Calculations with rSCAN in VASP 6.6.1 give the density, formation energy and lattice parameter a of the 13 crystals of space group P-6m2 that contain nitrogen listed here.

| crystal | density (g/cm³) | formation energy (eV/atom) | a (Å) |
|---|---|---|---|
| ZrTiN2 | 6.45 | -1.86 | 3.063 |
| TiMoN2 | 7.26 | -1.22 | 2.857 |
| HfTiN2 | 10.04 | -1.90 | 3.040 |
| TiWN2 | 10.88 | -1.20 | 2.858 |
| HfNbN2 | 11.28 | -1.64 | 3.032 |
| TaNbN2 | 11.60 | -1.39 | 2.943 |
| V2W3N5 | 12.63 | -0.72 | 2.809 |
| W3Mo2N5 | 13.36 | -0.33 | 2.850 |
| Ta4NbN5 | 13.59 | -1.36 | 2.943 |
| HfWN2 | 15.02 | -0.98 | 2.943 |
| Hf2W3N5 | 15.16 | -0.82 | 2.936 |
| Ta4WN5 | 15.25 | -1.13 | 2.928 |
| Ta2W3N5 | 15.73 | -0.67 | 2.889 |

Crystals with a higher formation energy tend to have a smaller lattice parameter a. Hf2W3N5 and TiMoN2 go against this tendency. The formation energy of Hf2W3N5 is higher (-0.82 eV/atom against -1.22 eV/atom), while its lattice parameter a is larger: 2.936 Å against 2.857 Å. Taking the 7 crystals that contain tungsten as a group, their mean formation energy is -0.84 eV/atom. The remaining crystals average -1.56 eV/atom.